Calculations with MACE-MPA-0 in MACE 0.3.16 yield the substitution energy, change in volume per atom and distance to the site's neighbours for 15 point defects in crystals that contain gold. These values make up the table.

```
crystal    crystal structure                      defect  substitution energy (eV)  change in volume (%)  mean distance to neighbours (Å)
Ca2AuN                  Cmcm   C-doped, cell of 32 atoms                       3.4                  1.02                           2.5444
Ta5AuS                 F-43m  Te-doped, cell of 28 atoms                       3.2                  2.09                           2.6909
Li2GaAu                F-43m  Si-doped, cell of 32 atoms                       0.2                 -0.92                           2.6408
BaAu5                 P6/mmm  Ca-doped, cell of 36 atoms                       0.2                 -1.26                           3.5503
Cs4Au7Sn2               R-3m  Bi-doped, cell of 26 atoms                       0.2                  1.31                           2.8802
CuAuSnBi                P3m1  Ga-doped, cell of 36 atoms                       0.2                 -0.77                           2.7779
NaAu2            cubic Laves  Ga-doped, cell of 24 atoms                       0.0                 -0.81                           2.6761
AuPd                    R-3m  Cu-doped, cell of 32 atoms                      -0.1                 -0.47                           2.8397
MnAu               CsCl type  Cu-doped, cell of 32 atoms                      -0.1                 -0.45                           2.7819
Au5Sn                    R32  In-doped, cell of 24 atoms                      -0.3                 -0.45                           2.9804
AuSb2                   Pa-3  Pd-doped, cell of 24 atoms                      -0.8                 -1.12                           2.7355
In2Au           antifluorite  Pt-doped, cell of 24 atoms                      -0.8                 -1.47                           2.8212
CuAu3             Cu3Au type  Li-doped, cell of 32 atoms                      -1.3                  0.16                           2.8765
NaAuF4                I4/mcm  Zn-doped, cell of 24 atoms                      -2.3                  0.15                           1.9383
Cu2AuAsS4              P-42m  Mg-doped, cell of 32 atoms                      -2.7                  0.79                           2.4571
```

Within this set, knowing the change in volume per atom of a crystal says little about its distance to the site's neighbours. The distance to the site's neighbours ranges from 1.9383 Å for Zn-doped NaAuF4 to 3.5503 Å for Ca-doped BaAu5.

The defects are neutral. Their energies refer to atoms exchanged with the pure elements.